Results for crystals of four elements: elastic constant C11, formation energy and shear modulus

The table lists the elastic constant C11, formation energy and shear modulus of 16 crystals of four elements, calculated with PET-MAD-S 1.6 in UPET 0.3.1.

| crystal | C11 (GPa) | formation energy (eV/atom) | shear modulus (GPa) |
|---|---|---|---|
| LiTa2InN4 (I-4m2) | 496.05 | -0.79 | 131.7 |
| Sc2AlGa3N6 (P3m1) | 473.77 | -1.07 | 138.2 |
| TaRuCN (P4/mmm) | 400.35 | -0.17 | 67.6 |
| TiWMoC2 (R3m) | 389.57 | -0.32 | 104.8 |
| ZrTi2Ta2N5 (R3m) | 370.38 | -1.58 | 120.3 |
| GaB4As2N3 (R3m) | 229.19 | -0.12 | 42.5 |
| TiGaAgRu (I-4m2) | 203.70 | -0.24 | 46.3 |
| BSbAsP (R3m) | 183.57 | 0.03 | 26.6 |
| La2Ga4Pd3Ir (P4mm) | 137.15 | -0.88 | 16.1 |
| MgZrTlIr (F-43m) | 134.90 | -0.23 | 32.2 |
| Zn2SnPCl3 (P4/mmm) | 124.52 | -0.68 | 28.5 |
| Al3Ga4Sb3As4 (R3m) | 108.37 | -0.37 | 34.2 |
| Zn2Pb2As3P (R3m) | 101.05 | -0.08 | 29.1 |
| BaGaAgF6 (P312) | 78.38 | -2.97 | 10.4 |
| Mg3Cd4Te6Se (R3m) | 58.24 | -0.82 | 12.3 |
| Cs2NaLaCl6 (Fm-3m) | 40.56 | -2.49 | 10.3 |

The highest elastic constant C11 in the table belongs to LiTa2InN4, the lowest elastic constant C11 to Cs2NaLaCl6. A higher shear modulus is, for the most part, accompanied by a higher elastic constant C11. The tendency does not hold for Al3Ga4Sb3As4 and BSbAsP. Although Al3Ga4Sb3As4 has a higher shear modulus (34.2 GPa, compared with 26.6 GPa), its elastic constant C11 is lower: 108.37 GPa against 183.57 GPa. The comparison of Zn2Pb2As3P with La2Ga4Pd3Ir gives one more exception. The shear modulus is higher for Zn2Pb2As3P (29.1 GPa) than for La2Ga4Pd3Ir (16.1 GPa), whereas Zn2Pb2As3P's elastic constant C11 of 101.05 GPa is lower than the 137.15 GPa found for La2Ga4Pd3Ir. Averaged over the 5 crystals that contain nitrogen, the elastic constant C11 is 393.95 GPa. Over the remaining crystals it is 141.82 GPa.